Computed energy above the bulk, mean nearest-neighbour distance and band gap of sheets that contain nitrogen

The energy above the bulk, mean nearest-neighbour distance and band gap shown here for 7 sheets that contain nitrogen were obtained by calculation, with LDA as the method and CP2K as the program.

```
crystal            form  energy above the bulk (J/m²)  mean nearest-neighbour distance (Å)  band gap (eV)
ZrNCl          3 layers                         0.149                               2.3061            1.7
TiIN           3 layers                         0.151                               2.2479            0.0
Ti2BrN2Cl      2 layers                         0.170                               2.1455            0.2
BiSbN2F2   single layer                         0.419                               2.0792            1.7
NiBBiN     single layer                         0.510                               1.8600            0.0
FeTe2C2N2  single layer                         0.173                               1.5144            0.9
B4PN3          5 layers                         0.190                               1.5021            2.5
```

The highest energy above the bulk in the table belongs to NiBBiN, at 0.510 J/m², and the lowest to ZrNCl, at 0.149 J/m². The energy above the bulk and the mean nearest-neighbour distance tend to run against each other. Where the energy above the bulk is higher, the mean nearest-neighbour distance is mostly smaller. BiSbN2F2 does not fit this tendency: its energy above the bulk is higher than that of FeTe2C2N2 (0.419 J/m² against 0.173 J/m²), yet its mean nearest-neighbour distance is larger (2.0792 Å against 1.5144 Å). A close match in energy above the bulk does not guarantee one in mean nearest-neighbour distance. Ti2BrN2Cl and FeTe2C2N2, at 0.170 J/m² and 0.173 J/m², have mean nearest-neighbour distances of 2.1455 Å and 1.5144 Å.